The table below lists the Young's modulus, mean nearest-neighbour distance and elastic constant C13 of 10 crystals that contain nitrogen. All values were calculated with PBE in CP2K 2026.2.

```
crystal,Young's modulus (GPa),mean nearest-neighbour distance (Å),C13 (GPa)
Ta2NbN3 (P-6),444,2.08,150.8
TaNbCN (P4/mmm),462,2.21,137.3
YGa2InN4 (P-42m),132,2.07,111.7
HfGeN2 (P4/mmm),219,2.28,108.3
YAlIn2N4 (P3m1),119,2.09,88.7
InAlN2 (P3m1),191,1.97,84.3
MgGeN2 (R3m),166,1.90,54.0
AlIn2P2N (P3m1),97,2.31,44.8
ScGaAsN (P3m1),99,2.14,40.8
Li3N (P6/mmm),85,2.02,6.5
```

The Young's modulus ranges from 85 GPa for Li3N to 462 GPa for TaNbCN. Where the Young's modulus is higher, the elastic constant C13 is mostly higher too. The tendency does not hold for InAlN2 and YGa2InN4. Of the two, InAlN2 has the higher Young's modulus, at 191 GPa compared with 132 GPa. Its elastic constant C13, however, is lower: 84.3 GPa compared with 111.7 GPa.

The calculations leave open whether all of these crystals can be made. Some exist only on paper.